This report covers 8 crystals of space group Cmc2_1. Their density, mean nearest-neighbour distance and band gap were obtained from PBE calculations carried out with Quantum ESPRESSO 7.5.

| crystal | density (g/cm³) | mean nearest-neighbour distance (Å) | band gap (eV) |
|---|---|---|---|
| SiSn2C3 | 5.910 | 1.9962 | 2.1 |
| Sc2ZrSiO7 | 4.210 | 1.8943 | 2.3 |
| Al2GaN3 | 4.160 | 1.9128 | 3.2 |
| Al3AsN2 | 3.698 | 2.0148 | 1.9 |
| CaFeSO | 3.546 | 2.0777 | 0.0 |
| Al2InP3 | 3.222 | 2.4110 | 1.8 |
| Rb2S3 | 2.762 | 2.5913 | 1.3 |
| Si2P2O | 2.348 | 1.8961 | 1.5 |

Crystals with a larger band gap tend to have a higher density as well, though this is not a strict rule. An example that breaks the trend is Al2GaN3, which has a larger band gap than SiSn2C3 (3.2 eV and 2.1 eV) but a density that is lower (4.160 g/cm³ and 5.910 g/cm³).